## Formation energy, density and volume per atom across crystals of space group P3m1

We calculated the formation energy, density and volume per atom of 7 crystals of space group P3m1. The method was PBE+D3(BJ), and the runs were done in VASP. Keep in mind that the mean atomic mass is not computed. It is fixed by the formula.

```
crystal     formation energy (eV/atom)  density (g/cm³)  mean atomic mass (u)  volume per atom (Å³)
CuBiSe2                          -0.05            6.780                 107.6                26.357
AgSbBr4                          -0.51            4.901                  91.5                31.014
W2Sn2Se5S3                       -0.32            7.172                  91.3                21.149
NbTeS                            -0.77            6.402                  84.2                21.838
TiSnSe4                          -0.69            5.674                  80.4                23.532
SnAsF                            -0.68            5.499                  70.9                21.403
GaCuO2                           -1.04            5.837                  41.3                11.755
```

In the table, AgSbBr4 has the largest volume per atom. That value is 31.014 Å³. At the other end sits GaCuO2, with 11.755 Å³. Now compare the volume per atom with the mean atomic mass. Crystals whose volume per atom is larger mostly have a higher mean atomic mass too. This is a tendency, not a strict rule. TiSnSe4 and W2Sn2Se5S3 break the pattern. The volume per atom of TiSnSe4 is larger: 23.532 Å³ against 21.149 Å³. But its mean atomic mass is lower: 80.4 u against 91.3 u.